## Crystals that contain yttrium: calculated band gap and effective hole mass

Listed below are 8 crystals that contain yttrium, each with its band gap and effective hole mass as calculated with PBEsol in VASP 6.6.1.

```
crystal       structure  band gap (eV)  hole mass (mₑ)
Y3AlGa2In2N8         Cm           1.31             1.1
Y2H2C             I-4m2           0.35             0.4
YAlB2N4            P3m1           0.97             0.8
Y2Al2GaN5           R3m           1.72             2.0
YSc2AlInN5         Imm2           0.70             0.4
Y2Al3Ga3N8           Pm           2.26             1.8
CaYScTe2Se2        P2/m           0.47             0.3
YAlInN3            Imm2           1.37             0.5
```

Across the table, the band gap is largest for Y2Al3Ga3N8 (2.26 eV) and smallest for Y2H2C (0.35 eV). Where the band gap is larger, the effective hole mass is usually larger too. An exception appears with Y2Al3Ga3N8 and Y2Al2GaN5. Although Y2Al3Ga3N8 has the larger band gap (2.26 eV against 1.72 eV), its effective hole mass of 1.8 mₑ is smaller than the 2.0 mₑ of Y2Al2GaN5. The 3 crystals that contain gallium have a mean band gap of 1.76 eV, the others one of 0.77 eV.

These calculations leave open whether all of the crystals can be made. Some of them exist only on paper.